## Calculated bulk modulus, minimum direct gap and lattice parameter a of crystals with the cubic perovskite structure

For 8 crystals with the cubic perovskite structure, the bulk modulus, minimum direct gap and lattice parameter a were calculated with HSE06. The calculations were performed with the unnamed code, and the results are collected in the table.

```
crystal  bulk modulus (GPa)  minimum direct gap (eV)   a (Å)
CaGeO3               206.16                    3.850  3.7308
BaSiO3               209.94                    3.325  3.7745
SrGeO3               194.91                    2.805  3.7966
LiTaO3               219.19                    4.659  3.9230
NaTaO3               217.25                    4.560  3.9401
TaAgO3               226.58                    3.774  3.9573
BaTiO3               185.80                    3.325  3.9769
KTaO3                212.17                    4.236  3.9862
```

The minimum direct gaps and bulk moduli in the table are broadly correlated: crystals with a larger minimum direct gap mostly show a higher bulk modulus. One deviation from the trend is found when NaTaO3 is compared with TaAgO3: with a larger minimum direct gap (4.560 eV against 3.774 eV), NaTaO3 nevertheless has a bulk modulus that is lower (217.25 GPa against 226.58 GPa). With 226.58 GPa, TaAgO3 has the highest bulk modulus of all crystals in the table, whereas the bulk modulus of BaTiO3 is lowest, at 185.80 GPa.